This entry collects 17 point defects in crystals that contain gallium. For each one I list the maximum gap near the Fermi level, distance to the site's neighbours and change in volume per atom, calculated in the unnamed plane-wave code at the PBEsol level.

```
crystal      crystal structure                      defect  max. gap near the Fermi level (eV)  mean distance to neighbours (Å)  change in volume (%)
GaAgSe2                  I-42d  Cl-doped, cell of 32 atoms                                 0.2                           2.7430                   1.5
AlGa3P2N2                   Cm   S-doped, cell of 32 atoms                                 0.5                           2.3896                   3.9
GaCuS2                   I-42d  Pb-doped, cell of 32 atoms                                 0.5                           2.7378                   5.8
Ga3CuP2Se2               P-4m2                    12.5% Si                                 0.5                           2.3533                   0.6
AlGaCu2S4                I-42m                      25% Zn                                 0.6                           2.3256                   4.0
Ga3In4AsP6                  Cm  Se-doped, cell of 28 atoms                                 0.6                           2.6404                   1.9
ScAl2Ga3As6               P31m  Mg-doped, cell of 36 atoms                                 0.8                           2.5720                   0.8
AgGaS2                   I-42d  Al-doped, cell of 64 atoms                                 1.0                           2.2664                  -0.1
AlGa7P8                  P-4m2                     12.5% C                                 1.0                           2.0724                  -6.2
Al4Ga2As3P3               P3m1  Be-doped, cell of 48 atoms                                 1.1                           2.2337                  -1.2
GaAlP2                  Pmc2_1   C-doped, cell of 32 atoms                                 1.3                           1.9974                  -3.3
Ga2InP3                  I-4m2  Si-doped, cell of 30 atoms                                 1.3                           2.2797                  -2.0
Ga2TeSe2                I4_1md  Zn-doped, cell of 40 atoms                                 1.5                           2.5036                  -0.6
GaInO3                P6_3/mmc                    7.14% Al                                 1.6                           1.8783                  -0.4
Al2GaInO6                   Cm  Hg-doped, cell of 40 atoms                                 1.9                           2.1211                  -0.7
Al4GaInN6                   Cm   C-doped, cell of 48 atoms                                 2.0                           1.9934                   0.7
YGaO3                   P6_3cm  Se-doped, cell of 30 atoms                                 2.2                           2.2882                   5.0
```

I get the smallest maximum gap near the Fermi level for Cl-doped GaAgSe2 (0.2 eV) and the largest maximum gap near the Fermi level for Se-doped YGaO3 (2.2 eV). Where the distance to the site's neighbours is larger, the maximum gap near the Fermi level is usually smaller. The rule is not strict. One exception is Se-doped YGaO3: its distance to the site's neighbours is larger than that of C-doped GaAlP2 (2.2882 Å against 1.9974 Å), yet its maximum gap near the Fermi level is larger (2.2 eV against 1.3 eV). The distance to the site's neighbours hardly separates Al-doped AgGaS2 from Se-doped YGaO3 (2.2664 Å against 2.2882 Å), while the maximum gap near the Fermi level does: 1.0 eV against 2.2 eV.